Calculations with MACE-MPA-0 in MACE supply the defect formation energy and outward shift of the neighbours of 13 nitrogen vacancies, which the following table sets side by side.

| crystal | crystal structure | defect | defect formation energy (eV) | mean outward shift of neighbours (Å) |
|---|---|---|---|---|
| AlBN2 | P3m1 | N vacancy (next to 1 Al and 3 B), cell of 35 atoms | 3.79 | 0.18 |
| TaNbAl2N4O2 | P1 | N vacancy (site 1 of 4), cell of 29 atoms | 3.76 | -0.10 |
| SrSiN2 | P2_1/c | N vacancy (3-fold site), cell of 31 atoms | 3.47 | -0.14 |
| Mg2SiGeN4 | Pc | N vacancy (site 4 of 4), cell of 31 atoms | 3.16 | -0.06 |
| ScAl2In3N6 | P3m1 | N vacancy (next to 3 Al and 1 In), cell of 35 atoms | 3.11 | 0.03 |
| Zr3HfN4 | C2/m | N vacancy (next to 1 Hf and 5 Zr), cell of 31 atoms | 3.05 | 0.04 |
| Zr2Hf3N5 | Immm | N vacancy (site 3 of 3), cell of 29 atoms | 2.94 | 0.03 |
| YSc2In2N5 | Cm | N vacancy (next to 1 In, 3 Sc and 2 Y), cell of 29 atoms | 2.85 | 0.08 |
| Ti5Ge3N | P6_3/mcm | N vacancy, cell of 35 atoms | 2.60 | 0.12 |
| ZrSi3Ge2N8 | Pm | N vacancy (site 7 of 8), cell of 41 atoms | 2.59 | -0.10 |
| Sc2Al3InN6 | Amm2 | N vacancy (site 2 of 6), cell of 23 atoms | 1.39 | 0.00 |
| La3Sc2InN6 | P3m1 | N vacancy (site 1 of 6), cell of 35 atoms | 1.03 | 0.15 |
| HfN | NiAs type | N vacancy, −3% biaxial strain in the (0001) plane, cell of 35 atoms | -0.06 | 0.02 |

The defect formation energy and the outward shift of the neighbours show no clear relation in this table.

The defect energies apply to neutral defects and count atoms as exchanged with the pure elements.